This table gives the volume per atom and formation energy of 15 crystals of three elements. Every value was computed with rVV10 using the unnamed plane-wave code.

\begin{tabular}{lrrr}
\hline
crystal & structure & volume per atom (Å³) & formation energy (eV/atom) \\
\hline
ZnWO4 & P2/c & 11.40 & -2.124 \\
ReMoO6 & Amm2 & 12.61 & -1.891 \\
GeSn3O4 & Cm & 17.86 & -1.281 \\
ZrTiSe4 & C2/m & 24.30 & -1.180 \\
ZrTeSe & P-3m1 & 28.67 & -1.072 \\
Al2BN3 & Amm2 & 11.72 & -1.059 \\
SbBr3O & C2/m & 25.69 & -0.802 \\
PtSO & P3m1 & 14.81 & -0.501 \\
PtSnS4 & C2/m & 21.62 & -0.498 \\
Ga2PI & P3m1 & 30.78 & -0.266 \\
PbSb4Te7 & P-3m1 & 34.36 & -0.165 \\
AsTeS2 & P1 & 28.50 & -0.104 \\
Ge3Sn5Te4 & Cm & 34.40 & 0.021 \\
FePTe3 & C2/m & 25.56 & 0.042 \\
AsPTe3 & P2/m & 28.52 & 0.101 \\
\hline
\end{tabular}

Volume per atom and formation energy tend to rise together here: where the volume per atom is larger, the formation energy is usually higher too. Consider ZrTeSe and PtSnS4. Although the volume per atom of ZrTeSe is larger (28.67 Å³ against 21.62 Å³), its formation energy is lower: -1.072 eV/atom against -0.498 eV/atom. Also against the trend: Ga2PI has a larger volume per atom than FePTe3 (30.78 Å³ vs. 25.56 Å³) but a lower formation energy (-0.266 eV/atom vs. 0.042 eV/atom). Among all entries, AsPTe3 shows the highest formation energy (0.101 eV/atom) and ZnWO4 the lowest (-2.124 eV/atom).